# Interlayer binding energy, ionisation energy and electron affinity of sheets that contain sulfur

This table holds calculated interlayer binding energy, ionisation energy and electron affinity for 10 sheets that contain sulfur. The calculations used PBE+D3(BJ) and were run in VASP.

```
crystal                       form  binding energy of the two layers (J/m²)  ionisation energy (eV)  electron affinity (eV)
WS2          turned 180°, S over S                                     0.37                     5.5                   3.811
GaS      parallel, S over a hollow                                     0.29                     6.0                   3.854
MoS2        turned 180°, S over Mo                                     0.50                     5.4                   4.191
InS          turned 180°, S over S                                     0.18                     6.2                   4.637
PtS2           parallel, S over Pt                                     0.41                     5.9                   4.666
HfTeS          parallel, S over Hf                                     0.43                     5.2                   5.194
SnS2            parallel, S over S                                     0.19                     6.7                   5.236
HfS2           parallel, S over Hf                                     0.34                     6.3                   5.259
ZrS2        turned 180°, S over Zr                                     0.36                     6.4                   5.362
In2S3        turned 180°, S over S                                     0.20                     6.8                   5.845
```

In most cases, the crystal with the higher interlayer binding energy has the lower ionisation energy. The tendency does not hold for ZrS2 and GaS. Here ZrS2 has the higher interlayer binding energy, 0.36 J/m² against 0.29 J/m², but a higher ionisation energy, 6.4 eV against 6.0 eV. In2S3 and HfTeS mark the two ends of the ionisation energy range. The value is 6.8 eV for In2S3 and 5.2 eV for HfTeS.